Below are 7 crystals that contain lithium with their densities of states near the Fermi level, as calculated using VASP with r2SCAN. Before these calculations, all structures were relaxed using PBEsol. The column for mean atomic mass follows from each formula and is not an output of the calculations.

| crystal | structure | mean atomic mass (u) | DOS within 0.2 eV of the Fermi level (states/eV per atom) |
|---|---|---|---|
| LiAg2F6 | P321 | 37.4 | 0.436 |
| LiMgSn | P6_3/mmc | 50.0 | 0.401 |
| Li3Mg3Ag2 | Amm2 | 38.7 | 0.327 |
| Li4InAu2Sn | R3m | 81.9 | 0.271 |
| LiLaPbP2 | Pmmm | 83.0 | 0.262 |
| Li3In2 | R-3m | 50.1 | 0.197 |
| Li2CdSi2Sn | R3m | 50.2 | 0.127 |

Where mean atomic mass is higher, density of states near the Fermi level is usually lower. Compare Li4InAu2Sn with Li3In2. The mean atomic mass of Li4InAu2Sn is higher (81.9 u against 50.1 u), yet its density of states near the Fermi level (0.271 states/eV per atom) is higher than that of Li3In2 (0.197 states/eV per atom). With a mean atomic mass of 50.0 u for LiMgSn and 50.1 u for Li3In2, the two are close in mean atomic mass. Their densities of states near the Fermi level, 0.401 states/eV per atom and 0.197 states/eV per atom, are not. Of all entries, LiAg2F6 has the highest density of states near the Fermi level at 0.436 states/eV per atom, while Li2CdSi2Sn has the lowest at 0.127 states/eV per atom.